## Calculated minimum optical phonon frequency, formation energy and Young's modulus for crystals that contain silicon

The table below lists the minimum optical phonon frequency, formation energy and Young's modulus of 11 crystals that contain silicon, calculated with PET-MAD-S 1.6 in UPET.

| crystal | structure | min. optical phonon at Γ (cm⁻¹) | formation energy (eV/atom) | Young's modulus (GPa) |
|---|---|---|---|---|
| TiMoSi2 | Pmc2_1 | 147.4 | -0.55 | 255.4 |
| TiVSi2Ge2 | F222 | 131.6 | -0.35 | 259.8 |
| BaLaAuSi3 | Amm2 | 39.8 | -0.70 | 92.7 |
| Ti3NbSi4 | Pm | 159.8 | -0.78 | 248.7 |
| CdSiSb2 | P3m1 | 36.9 | 0.13 | 38.3 |
| BaCaSi4 | C222_1 | 70.4 | -0.40 | 71.4 |
| PdPtSi | half-Heusler | 171.4 | -0.73 | 146.3 |
| Si2Ge3SnN8 | C2 | 131.8 | -0.40 | 275.7 |
| Ti2ZnSi | Pmmm | 162.4 | -0.46 | 129.5 |
| Si4Ge7Sn3 | R3m | 30.3 | 0.07 | 89.6 |
| Zn2SiGeN4 | Pc | 137.2 | -0.68 | 281.2 |

On the whole, the formation energy tended to be lower where the minimum optical phonon frequency was higher. Comparing Si2Ge3SnN8 with BaLaAuSi3 gave an exception. Si2Ge3SnN8 had a higher minimum optical phonon frequency, 131.8 cm⁻¹ against 39.8 cm⁻¹, and still a formation energy that was higher, -0.40 eV/atom against -0.70 eV/atom. The formation energy was highest for CdSiSb2 (0.13 eV/atom) and lowest for Ti3NbSi4 (-0.78 eV/atom).